**Comparing distance to the site's neighbours and change in volume per atom in point defects in crystals that contain carbon**

Let me start with what is in the table: 6 point defects in crystals that contain carbon and their distance to the site's neighbours and change in volume per atom, each value from a UPET calculation with PET-OMat-S.

| crystal | crystal structure | defect | mean distance to neighbours (Å) | change in volume (%) |
|---|---|---|---|---|
| Zr8C3N5 | Cm | 10% O | 2.3929 | 0.2 |
| SiC | Cmc2_1 | 25% In, +2% biaxial strain in the (11-20) plane | 2.1169 | 4.7 |
| Nb2CN | P3m1 | 5.56% Ta | 2.2166 | -0.1 |
| Fe3C | Pnma | 12.5% B | 2.0517 | 0.5 |
| Hf3W3C5 | Cm | 20% B | 2.2587 | 2.0 |
| HfNbAlC | P-6m2 | 8.33% Zr | 2.2925 | 0.7 |

If we look down the distance to the site's neighbours column, Zr8C3N5 with 10% O has the largest distance to the site's neighbours, 2.3929 Å, while Fe3C with 12.5% B has the smallest distance to the site's neighbours, 2.0517 Å. There is no obvious connection in this table between the change in volume per atom of a crystal and its distance to the site's neighbours.